Crystals of space group I-4m2 that contain phosphorus: elastic constant C44, effective electron mass and volume per atom

This table brings together 14 crystals of space group I-4m2 that contain phosphorus and their elastic constant C44, effective electron mass and volume per atom. The numbers come from PBEsol calculations run in Quantum ESPRESSO.

```
crystal     C44 (GPa)  electron mass (mₑ)  volume per atom (Å³)
B3PN2          294.88                 0.4                  7.60
AlB2PN2        198.68                 0.3                  9.31
GaB2P3         113.22                 0.3                 14.08
Al2GaP2N        72.43                 0.1                 16.30
Al3P2N          65.65                 0.2                 16.42
Ga2BP3          81.81                 0.3                 16.96
Al2BAsP2        60.33                 0.3                 17.95
Al2BAs2P        64.81                 0.4                 18.80
Al2Ga2InP5      57.48                 0.3                 21.21
AlGa2As2P       56.29                 0.1                 21.86
AlIn4P5         45.54                 0.1                 24.25
AlIn2AsP2       42.88                 0.1                 24.40
AlGa2Sb2P       42.02                 0.2                 25.69
AlIn2SbP2       34.70                 0.1                 26.16
```

Looking down the elastic constant C44 column, the largest value belongs to B3PN2 (294.88 GPa) and the smallest to AlIn2SbP2 (34.70 GPa). A larger volume per atom mostly goes with a lower elastic constant C44 in this table, although the trend is not strict.

Not all crystals follow this pattern. The volume per atom is larger for Ga2BP3 (16.96 Å³) than for Al2GaP2N (16.30 Å³), whereas the elastic constant C44 of Ga2BP3 (81.81 GPa) is higher than that of Al2GaP2N (72.43 GPa). The 4 crystals that contain nitrogen have a mean elastic constant C44 of 157.91 GPa. The others average 59.91 GPa.

Keep in mind that these calculations say nothing about whether every crystal here can be made, and some are known only on paper.